Calculated outward shift of the neighbours, defect formation energy and maximum shift of a host atom for point defects in crystals that contain platinum

We calculate the outward shift of the neighbours, defect formation energy and maximum shift of a host atom of 8 point defects in crystals that contain platinum with PBEsol, running VASP 6.6.1, and collect the results in this table.

\begin{tabular}{lrrrrr}
\hline
crystal & crystal structure & defect & mean outward shift of neighbours (Å) & defect formation energy (eV) & max. shift of a host atom (Å) \\
\hline
Pt4Bi7Sb & R3 & Sb-on-Pt antisite (next to 6 Bi), cell of 24 atoms & 0.20 & 1.8 & 0.199 \\
CoPtO2 & R-3m & Pt-on-Co antisite, cell of 28 atoms & 0.10 & 3.6 & 0.104 \\
PdPt3Si2 & Amm2 & Si-on-Pd antisite (site 1 of 2), cell of 36 atoms & 0.03 & 2.1 & 0.259 \\
ZnPt3 & Cu3Au type & Zn-on-Pt antisite, cell of 32 atoms & -0.02 & 0.8 & 0.045 \\
CaScPt4 & F-43m & Pt-on-Sc antisite, cell of 24 atoms & -0.02 & 2.6 & 0.183 \\
Cu3Pt & Cu3Au type & Pt vacancy, cell of 31 atoms & -0.04 & 1.5 & 0.045 \\
PdPt & R-3m & Pt vacancy, cell of 31 atoms & -0.06 & 1.5 & 0.065 \\
Rb2PtCl6 & Fm-3m & Pt vacancy, cell of 35 atoms & -0.08 & 5.5 & 0.779 \\
\hline
\end{tabular}

In these data, the maximum shift of a host atom does not follow the outward shift of the neighbours in any clear way.

All defects are neutral. Their energies assume that atoms are exchanged with the pure elements.